Films with (001) faces that contain oxygen: calculated ionisation energy, band gap and electron affinity

The ionisation energy, band gap and electron affinity reported here for 9 films with (001) faces that contain oxygen are calculated values. I obtained them with PBE, as implemented in CP2K, and list them in the table. For the geometries, I used structures relaxed beforehand with a different method, PBEsol.

| crystal | crystal structure | film | ionisation energy (eV) | band gap (eV) | electron affinity (eV) |
|---|---|---|---|---|---|
| GaInO3(001) | C2/m | 11.8 Å | 6.58 | 0.603 | 5.974 |
| ZrSeO(001) | P2_13 | 5.8 Å | 5.28 | 1.861 | 3.422 |
| MoPbO4(001) | I4_1/a | 12.0 Å | 7.02 | 2.509 | 4.508 |
| Hf3SnO8(001) | Immm | 6.8 Å | 7.69 | 3.166 | 4.519 |
| ZrTiO4(001) | I4_1/a | 5.2 Å | 7.39 | 3.240 | 4.154 |
| NbAlO4(001) | C2/m | 12.3 Å | 6.92 | 3.296 | 3.620 |
| HfO2(001) | rutile | 8.0 Å | 5.19 | 3.316 | 1.876 |
| MgHf2O5(001) | Cmcm | 15.5 Å | 5.45 | 3.808 | 1.640 |
| MgZr2O5(001) | Cmcm | 10.4 Å | 5.39 | 3.872 | 1.514 |

In this set, the band gap is largest for MgZr2O5(001) and smallest for GaInO3(001), at 3.872 eV and 0.603 eV respectively. I observe a general tendency for the band gap to be smaller in crystals whose electron affinity is larger, with some exceptions. An exception is Hf3SnO8(001): its electron affinity of 4.519 eV is larger than that of ZrSeO(001) (3.422 eV), but its band gap is larger, 3.166 eV compared with 1.861 eV.